Maximum gap near the Fermi level, maximum shift of a host atom and maximum atomic spin moment calculated for point defects in crystals that contain magnesium

The table below lists the maximum gap near the Fermi level, maximum shift of a host atom and maximum atomic spin moment of 15 point defects in crystals that contain magnesium. All values were calculated with PBE in VASP 6.6.1.

| crystal | crystal structure | defect | max. gap near the Fermi level (eV) | max. shift of a host atom (Å) | max. spin moment of an atom (μB) |
|---|---|---|---|---|---|
| MgCr2O4 | I4_1/amd | Cr-on-Mg antisite, cell of 28 atoms | 0.250 | 0.056 | 3.342 |
| BaSrMgWO6 | F-43m | Mg-on-W antisite, cell of 40 atoms | 2.586 | 0.087 | 0.434 |
| MgTe | Cmc2_1 | Mg vacancy, +1.5% biaxial strain in the (10-10) plane, cell of 31 atoms | 2.028 | 0.095 | 0.225 |
| MgMnF4 | Cmmm | Mg-on-Mn antisite, cell of 24 atoms | 2.563 | 0.108 | 4.585 |
| MgO | rock salt | Mg vacancy, cell of 53 atoms | 4.509 | 0.112 | 0.161 |
| Mg2SiO4 | spinel | Mg vacancy, cell of 27 atoms | 4.448 | 0.138 | 0.239 |
| Mg4Si3SnN8 | C2 | Mg vacancy (site 3 of 3), cell of 31 atoms | 1.884 | 0.140 | 0.309 |
| MgZnSe2 | P3m1 | Mg interstitial, cell of 37 atoms | 1.425 | 0.230 | 0.000 |
| MgZnAl4O8 | F-43m | Al vacancy, cell of 27 atoms | 3.605 | 0.233 | 0.389 |
| RbMgF3 | cubic perovskite | Mg vacancy, cell of 34 atoms | 7.231 | 0.259 | 0.188 |
| MgSiP2 | I-42d | P vacancy, cell of 31 atoms | 0.432 | 0.270 | 0.095 |
| Mg3Zn2CdO6 | Pm | Mg vacancy (site 1 of 3), cell of 23 atoms | 1.316 | 0.330 | 0.382 |
| MgZnO2 | P3m1 | Zn vacancy, −1% biaxial strain in the (0001) plane, cell of 35 atoms | 1.940 | 0.350 | 0.266 |
| MgHfTa2O8 | P2 | Ta vacancy (site 1 of 2), cell of 23 atoms | 3.287 | 0.361 | 0.762 |
| Mg2SiGeN4 | Pc | Ge-on-N antisite (site 2 of 4), cell of 32 atoms | 1.628 | 0.618 | 0.308 |

In this table, maximum shift of a host atom and maximum atomic spin moment are not related in any clear way. The largest maximum atomic spin moment in the table is found for the Mg-on-Mn antisite in MgMnF4 (4.585 μB), and the smallest maximum atomic spin moment for the Mg interstitial in MgZnSe2 (0.000 μB).